## Calculated mean nearest-neighbour distances of crystals that contain hafnium

The mean nearest-neighbour distances of 17 crystals that contain hafnium were calculated with PET-MAD-S 1.6 in UPET 0.3.1 and are listed below. Mean atomic mass: taken from the formula, not from the calculations.

```
crystal       structure  mean nearest-neighbour distance (Å)  mean atomic mass (u)
HfTi5N6           P-6m2                                2.138                    42
Hf2Ti3N5         I4/mmm                                2.115                    57
Hf3WC4            Pm-3m                                2.273                    96
Sr2HfTiO6        P4/mmm                                2.143                    50
HfV2        cubic Laves                                2.737                    93
Hf3Si3N8           Imm2                                1.867                    52
HfNbP2            P-6m2                                2.536                    83
Li2HfN2           P-3m1                                2.097                    44
Ba2HfTiO6          Amm2                                2.127                    60
HfW2SnO10            Pm                                1.886                    59
Hf2Ti2AlN3     P6_3/mmc                                2.248                    65
HfPb3O8            Immm                                2.117                    77
HfTi2MoN4         I-4m2                                2.122                    53
Li2HfF6           P-31m                                2.004                    34
Ba2HfTiO6        P4/mmm                                2.183                    60
HfTi7O16             P1                                1.886                    32
BaHfPt2Bi2          R3m                                2.810                   187
```

The largest mean nearest-neighbour distance belongs to BaHfPt2Bi2, at 2.810 Å. The smallest belongs to Hf3Si3N8, at 1.867 Å. Crystals with a larger mean nearest-neighbour distance mostly have a higher mean atomic mass as well. Counterexample: HfTi5N6 and HfW2SnO10. Mean nearest-neighbour distance: 2.138 Å and 1.886 Å. Mean atomic mass: 42 u and 59 u. So HfTi5N6 has the larger mean nearest-neighbour distance and yet the lower mean atomic mass.

Whether each of these crystals can actually be made is not established by the calculations, and some are known only on paper.